Values of change in volume per atom and substitution energy for zinc-doped crystals

For 10 zinc-doped crystals, the table gives the change in volume per atom and substitution energy as calculated with PBE in CP2K 2026.2.

| crystal | crystal structure | defect | change in volume (%) | substitution energy (eV) |
|---|---|---|---|---|
| CuP2 | P2_1/c | Zn-doped, cell of 24 atoms | 1.5 | 0.752 |
| AlPt | P2_13 | Zn-doped, cell of 32 atoms | 0.2 | 1.245 |
| Al2PN | P3m1 | Zn-doped, cell of 36 atoms | 0.1 | 0.885 |
| Al2Ru | Fddd | Zn-doped, cell of 24 atoms | 0.0 | 1.194 |
| BaAlGe | P-6m2 | Zn-doped, +2.25% biaxial strain in the (0001) plane, cell of 24 atoms | -0.4 | -0.145 |
| GaInSb2 | P-4m2 | Zn-doped, cell of 32 atoms | -0.4 | 0.278 |
| Ga3Sb2As | P3m1 | Zn-doped, cell of 24 atoms | -0.7 | 0.361 |
| MgAl3 | Cmmm | Zn-doped, cell of 32 atoms | -1.1 | -0.099 |
| GaInAs2 | P-4m2 | Zn-doped, cell of 32 atoms | -1.6 | 0.350 |
| HgSe | P3_221 | Zn-doped, cell of 24 atoms | -2.7 | -0.665 |

Crystals with a larger change in volume per atom tend to have a higher substitution energy as well. The tendency does not hold for Zn-doped BaAlGe and Zn-doped GaInAs2: the change in volume per atom of Zn-doped BaAlGe is larger (-0.4 % against -1.6 %), but its substitution energy, -0.145 eV, is lower than that of Zn-doped GaInAs2, 0.350 eV. At the extremes of substitution energy stand Zn-doped AlPt with 1.245 eV and Zn-doped HgSe with -0.665 eV. Each defect is neutral, and its energy refers to exchange of atoms with the pure elements.